## Values of net spin moment per atom, Fermi velocity and degree of spin polarisation near the Fermi level calculated for crystals of space group I-4m2

Below are the net spin moment per atom, Fermi velocity and degree of spin polarisation near the Fermi level of 7 crystals of space group I-4m2, obtained from PBEsol calculations in Quantum ESPRESSO 7.5.

| crystal | net moment per atom (μB) | mean Fermi velocity (×10⁵ m/s) | degree of spin polarisation (%) |
|---|---|---|---|
| CoNiCu2 | 0.548 | 2.20 | 72.7 |
| CoCuPt2 | 0.610 | 2.76 | 53.2 |
| CoNiPt2 | 0.823 | 2.96 | 58.0 |
| RbMnTe2 | 1.000 | 3.92 | 100.0 |
| FeCoPt2 | 1.361 | 3.11 | 54.3 |
| FeCo2Ni | 1.615 | 3.23 | 59.7 |
| Fe2CoNi | 1.851 | 3.00 | 55.7 |

No crystal in the table exceeds Fe2CoNi in net spin moment per atom, at 1.851 μB, and none falls below CoNiCu2, at 0.548 μB. Ordered by net spin moment per atom, the crystals fall roughly into the same order of Fermi velocity. One departure from this trend concerns Fe2CoNi and RbMnTe2. Although the net spin moment per atom of Fe2CoNi is larger (1.851 μB versus 1.000 μB), its Fermi velocity is lower (3.00 ×10⁵ m/s versus 3.92 ×10⁵ m/s). The 3 crystals that contain iron have a mean net spin moment per atom of 1.609 μB, the others one of 0.745 μB.